For 8 crystals that contain selenium, the table reports the effective hole mass, band gap and effective electron mass. All entries come from PBE+D3(BJ) calculations that we run in VASP. Before computing these values, we optimize the structures with PBEsol.

```
crystal	hole mass (mₑ)	band gap (eV)	electron mass (mₑ)
Cd3HgSe2S2 (Pmm2)	0.141	0.362	0.05
Zn4TeSeS2 (P3m1)	0.277	0.448	0.13
ZnCdTeSe (Pmm2)	0.171	0.671	0.07
GeSnSe3S (P1)	0.414	1.398	0.23
ZnHgSe2O8 (Pm)	1.681	1.473	0.30
GeSeS (P1)	0.522	1.778	0.75
GeSeS (Pc)	0.530	1.778	0.64
Mg7PbTe2Se6 (Amm2)	2.303	1.845	0.57
```

The largest band gap belongs to Mg7PbTe2Se6 (1.845 eV) and the smallest band gap to Cd3HgSe2S2 (0.362 eV). The band gap and the effective hole mass follow a common trend: where the band gap is larger, the effective hole mass is usually larger too. The trend does not hold for GeSeS (P1) and ZnHgSe2O8. Although the band gap of GeSeS (P1) is larger (1.778 eV against 1.473 eV), its effective hole mass is smaller (0.522 mₑ against 1.681 mₑ). Averaged over the 3 crystals that contain germanium, the band gap is 1.651 eV. The other crystals give a mean of 0.960 eV.